The work function and density of states near the Fermi level of films that contain germanium

None of the numbers below were measured. The work function and density of states near the Fermi level of these 20 films that contain germanium were calculated with PBEsol in VASP 6.6.1. The atomic positions and cell shapes come from an earlier relaxation with PBE.

| crystal | crystal structure | film | work function (eV) | DOS within 0.2 eV of the Fermi level (states/eV per atom) |
|---|---|---|---|---|
| YGe(010) | Cmcm | 10.8 Å | 2.614 | 0.5 |
| LaPtGe(110) | I4_1md | 7.6 Å | 3.611 | 0.7 |
| Ti3TlAg2Ge3(10-10) | – | 12 Å, Tl at the surface | 3.629 | 0.9 |
| LaCu2Ge2(100) | I4/mmm | 8.5 Å | 3.989 | 0.5 |
| TiVGe2(100) | Immm | 7.1 Å | 4.133 | 1.1 |
| Ge2Sn3(100) | P4/mbm | 12.0 Å | 4.172 | 0.5 |
| LaPt2SiGe(100) | P4/nmm | 4.4 Å | 4.174 | 0.8 |
| LaIrGe3(100) | I4mm | 8.9 Å | 4.190 | 0.5 |
| MoGe2(110) | I4/mmm | 7.1 Å | 4.414 | 0.8 |
| Ni2SiGe(010) | Pmc2_1 | 5.8 Å | 4.426 | 0.6 |
| Ta2NbGe6(001) | C222 | 20.4 Å | 4.463 | 0.6 |
| GeSn(0001) | P-6m2 | 14.4 Å, H-capped | 4.480 | 0.0 |
| NiPdGe(001) | P4/nmm | 6.3 Å | 4.507 | 0.1 |
| SiGeC(11-20) | P3m1 | 6.7 Å | 4.566 | 0.3 |
| PtGe2(010) | Pnnm | 15.7 Å | 4.600 | 0.5 |
| NiIrRu2Ge2(001) | P-4m2 | 12.5 Å | 4.663 | 1.5 |
| W2Si3Ge(010) | Amm2 | 4.6 Å | 4.717 | 0.8 |
| NiSiGe(110) | half-Heusler | 7.9 Å | 4.747 | 0.3 |
| NiPtGe2(010) | Pmc2_1 | 12.1 Å | 4.805 | 0.6 |
| SiGe2C(11-20) | P3m1 | 5.4 Å | 5.011 | 0.6 |

In this set, the work function does not follow the density of states near the Fermi level in any obvious way. No crystal in the table exceeds the work function of SiGe2C(11-20), at 5.011 eV, and none falls below that of YGe(010), at 2.614 eV.